This memo covers 6 crystals that contain barium. Their minimum direct gaps come from BLYP calculations run in VASP and are given in the table that follows. The structures used here were first relaxed with HSE06. The tabulated values were then calculated on those fixed structures. The mean atomic mass follows from the formula, so it does not depend on the method used.

| crystal | minimum direct gap (eV) | mean atomic mass (u) |
|---|---|---|
| Ba4MgO5 (I4/m) | 2.49 | 65.36 |
| Ba4SrO5 (I4/m) | 2.28 | 71.69 |
| Ba4PbO5 (I4/m) | 2.73 | 83.65 |
| Ba4CdO5 (I4/m) | 2.27 | 74.17 |
| BaMg2As2 (P-3m1) | 1.61 | 67.16 |
| Ba4CaO5 (I4/m) | 2.33 | 66.94 |

Comparing the mean atomic mass column with the minimum direct gap column, we find no clear pattern between the two. A clean group trend appears in Ba4MgO5 2.49 eV, Ba4CaO5 2.33 eV, Ba4SrO5 2.28 eV: as one element moves down its group, the minimum direct gap falls step by step. Although the mean atomic mass of BaMg2As2 (67.16 u) almost matches that of Ba4CaO5 (66.94 u), the minimum direct gap does not: 1.61 eV against 2.33 eV. The largest minimum direct gap in the table belongs to Ba4PbO5, and the smallest minimum direct gap belongs to BaMg2As2.